### Table of effective electron mass, effective hole mass and mean nearest-neighbour distance for crystals that contain oxygen

The table below gives the effective electron mass, effective hole mass and mean nearest-neighbour distance of 13 crystals that contain oxygen, as calculated with r2SCAN+rVV10 in the unnamed code.

\begin{tabular}{lrrrr}
\hline
crystal & structure & electron mass (mₑ) & hole mass (mₑ) & mean nearest-neighbour distance (Å) \\
\hline
InPO4 & I4\_1/amd & 0.361 & 4.6 & 1.651 \\
CaZrAl2O6 & R32 & 1.395 & 1.0 & 1.928 \\
ZrAl2PbO6 & R32 & 1.296 & 1.3 & 1.968 \\
La2ScAlO6 & C2/m & 0.880 & 1.5 & 2.020 \\
Ba2CaTi4PbO12 & Fmm2 & 0.771 & 2.4 & 2.026 \\
BaCaTi2O6 & Pmm2 & 0.719 & 1.2 & 2.027 \\
BaTi2PbO6 & Pmm2 & 0.815 & 0.6 & 2.029 \\
ZnCd2O3 & Cmc2\_1 & 0.074 & 0.2 & 2.031 \\
Mg3Sn5O8 & P4mm & 0.580 & 1.5 & 2.054 \\
Mg2ZnSn5O8 & Pmm2 & 0.554 & 1.8 & 2.056 \\
Zn3Sn5O8 & P4mm & 0.800 & 1.5 & 2.060 \\
La2ScGaO6 & C2/m & 0.973 & 1.2 & 2.065 \\
La2ZrPbO6 & R32 & 1.687 & 2.1 & 2.179 \\
\hline
\end{tabular}

In this table, the effective electron mass does not follow the effective hole mass in any clear way. The effective hole mass is largest for InPO4 (4.6 mₑ) and smallest for ZnCd2O3 (0.2 mₑ).